**Table of density of states near the Fermi level, density and volume per atom for crystals that contain gallium**

We ran LDA calculations in CP2K on 9 crystals that contain gallium, and the table shows the resulting density of states near the Fermi level, density and volume per atom. While the other values are calculated, the mean atomic mass is read off from the composition given by the formula.

```
crystal,structure,DOS within 0.2 eV of the Fermi level (states/eV per atom),mean atomic mass (u),density (g/cm³),volume per atom (Å³)
VGaGe2,R3m,0.667,66.48,6.9,15.91
Ca2GaSb,Amm2,0.649,67.91,4.3,25.99
Al2GaAs3,Immm,0.468,58.08,5.4,17.98
GaIn3P4,I-43m,0.373,67.26,5.9,19.08
GaBiN2,P-4m2,0.284,76.68,8.3,15.36
Ga2Sb2As3P,R3m,0.282,79.84,5.1,25.77
Ga3In2As2N3,R3m,0.181,63.07,6.4,16.31
Ga2InSb2As,P3m1,0.077,95.45,5.7,27.90
Ga2In3Sb5,R3m,0.033,109.27,5.8,31.38
```

The highest density in the table belongs to GaBiN2 (8.3 g/cm³), and the lowest to Ca2GaSb (4.3 g/cm³). The volume per atom and the density broadly move in opposite directions here, with a larger volume per atom typically paired with a lower density. One exception to this is Ga2In3Sb5, which has a larger volume per atom than Ga2Sb2As3P (31.38 Å³ against 25.77 Å³), yet its density of 5.8 g/cm³ is higher than the 5.1 g/cm³ of Ga2Sb2As3P. Ga2In3Sb5 ends up denser than Ga2Sb2As3P even though its volume per atom is larger. The explanation lies in the mean atomic mass, 109.27 u for Ga2In3Sb5 against 79.84 u for Ga2Sb2As3P, because density is that mass divided by the volume per atom. If we separate out the 4 crystals that contain antimony, their mean density is 5.2 g/cm³, against 6.6 g/cm³ for the remainder of the table.

It is worth remembering that LDA usually underestimates volumes slightly, and the densities are correspondingly slightly too high.